For 16 crystals of space group P-43m, the longitudinal speed of sound, volume per atom and bulk modulus were calculated with GFN1-xTB using tblite, and the results are collected below.

```
crystal   longitudinal speed of sound (km/s)  volume per atom (Å³)  bulk modulus (GPa)
Ag4BrCl3                               3.248                28.651                  40
Ag3AuCl4                               3.188                27.742                  43
Cu3AgCl4                               4.098                22.262                  55
Ga3InAs4                               4.173                24.301                  61
In4P3N                                 4.548                24.232                  67
Ga3BAs4                                4.666                21.000                  69
Al3InP4                                6.154                22.638                  69
Ga3InP4                                5.447                23.122                  72
Si5Sn3                                 5.151                25.585                  73
Si5Ge3                                 6.416                22.837                  79
Si7Sn                                  6.950                22.957                  85
GaB3P4                                 8.444                14.621                 124
B4As3P                                 8.246                12.805                 156
B4AsP3                                 9.696                12.255                 159
B4As3N                                 8.575                11.262                 184
Si3SnC4                                8.818                11.698                 191
```

- Of all the crystals listed, Ag4BrCl3 comes out with the largest volume per atom (28.651 Å³), while B4As3N has the smallest (11.262 Å³).
- In general, where the longitudinal speed of sound is higher, the volume per atom is smaller, with some exceptions.
- Ga3InP4 does not fit this tendency. Its longitudinal speed of sound is higher than that of Cu3AgCl4 (5.447 km/s against 4.098 km/s), yet its volume per atom is larger (23.122 Å³ against 22.262 Å³).
- Splitting the table helps here: 5 crystals contain boron, with a mean volume per atom of 14.389 Å³, against 23.275 Å³ for the others.